# Table of degree of spin polarisation near the Fermi level and net spin moment per atom for crystals that contain boron

In this exercise we work with 13 crystals that contain boron, whose degree of spin polarisation near the Fermi level and net spin moment per atom were computed at the LDA level in SIESTA 5.4.2. All geometries come from an earlier relaxation with PBEsol.

\begin{tabular}{lrrr}
\hline
crystal & structure & degree of spin polarisation (\%) & net moment per atom (μB) \\
\hline
FeNiB & Fmmm & 10.27 & 0.5 \\
MnFeMo4B4 & P4/m & 10.68 & 0.4 \\
MnFeW4B4 & P4/m & 12.08 & 0.3 \\
MnCoB2 & P2\_1/m & 34.81 & 0.4 \\
FeNiB & Ima2 & 34.87 & 0.7 \\
MnCoB2 & Pmn2\_1 & 39.87 & 0.5 \\
FePdB & Ima2 & 43.29 & 0.8 \\
Co4BC & I422 & 47.68 & 0.5 \\
Co2B & I4/mcm & 48.05 & 0.5 \\
Fe2MoB4 & Immm & 60.01 & 0.2 \\
MnFe3B4 & Pm & 68.33 & 0.7 \\
FeCoB2 & Pmn2\_1 & 68.56 & 0.3 \\
FeB & Pnma & 77.53 & 0.6 \\
\hline
\end{tabular}

The degree of spin polarisation near the Fermi level ranges from 10.27 % for FeNiB (Fmmm) up to 77.53 % for FeB. Within this table, degree of spin polarisation near the Fermi level and net spin moment per atom show no clear relation. For MnFe3B4 the degree of spin polarisation near the Fermi level is 68.33 %, for FeCoB2 it is 68.56 %, nearly equal. Their net spin moment per atom, however, is 0.7 μB and 0.3 μB respectively.